For 8 crystals of space group P6_3/mmc we compute the band gaps with HSE06 in VASP 6.6.1. The table gives the values. We first relax all structures with r2SCAN and then run the calculations on them. We take the mean atomic mass directly from the formula, not from the calculations.

```
crystal  band gap (eV)  mean atomic mass (u)
BiTe              0.00                168.29
KSnP              0.00                 62.93
ZnMoN2            0.99                 47.34
ScInO3            3.55                 41.55
SrAl2P2           0.68                 40.71
CaRuO3            0.00                 37.83
ScGaO3            4.72                 32.54
ScAlO3            5.94                 23.99
```

Along the series ScAlO3 5.94 eV, ScGaO3 4.72 eV, ScInO3 3.55 eV, where only one element moves down its group, the band gap falls at each step. Crystals with a larger band gap mostly have a lower mean atomic mass. A case that does not fit is the comparison of ZnMoN2 (band gap 0.99 eV, mean atomic mass 47.34 u) with CaRuO3 (band gap 0.00 eV, mean atomic mass 37.83 u), where the larger band gap is accompanied by a higher mean atomic mass. The 3 crystals that contain scandium have a mean band gap of 4.74 eV, and the others have one of 0.33 eV.